This exercise uses 19 crystals of two elements. Their densities of states near the Fermi level come from calculations with PW91 in GPAW 26.7.0. Before these calculations, the structures had been relaxed with PBEsol. The mean atomic mass is not a calculated result. It follows from the formula.

\begin{tabular}{lrr}
\hline
crystal & DOS within 0.2 eV of the Fermi level (states/eV per atom) & mean atomic mass (u) \\
\hline
Nb3Pt (Pm-3n) & 1.22 & 118.4 \\
ZrAg (P4/nmm) & 0.56 & 99.5 \\
VO2 (P4\_2/mnm) & 0.50 & 27.6 \\
CaPt5 (P6/mmm) & 0.58 & 169.2 \\
Hf2Ge (I4/mcm) & 0.39 & 143.2 \\
MoAs (Pnma) & 0.58 & 85.4 \\
LaB6 (Pm-3m) & 0.13 & 29.1 \\
Ti3Ni5 (Im-3m) & 1.16 & 54.6 \\
TiSi2 (Fddd) & 0.36 & 34.7 \\
VB2 (P6/mmm) & 0.40 & 24.2 \\
MnW (Cmmm) & 0.87 & 119.4 \\
PtPb4 (P4/nbm) & 0.50 & 204.8 \\
PtSn (NiAs type) & 0.37 & 156.9 \\
TaP (P-62m) & 0.35 & 106.0 \\
NbO2 (P4\_2/mnm) & 0.51 & 41.6 \\
CdAu (WC type) & 0.30 & 154.7 \\
Nb4N3 (I4/mmm) & 0.40 & 59.1 \\
Au2Sb (P4/nmm) & 0.44 & 171.9 \\
RhSn (P6/mmm) & 0.32 & 110.8 \\
\hline
\end{tabular}

There is no clear connection between the density of states near the Fermi level and the mean atomic mass in these data.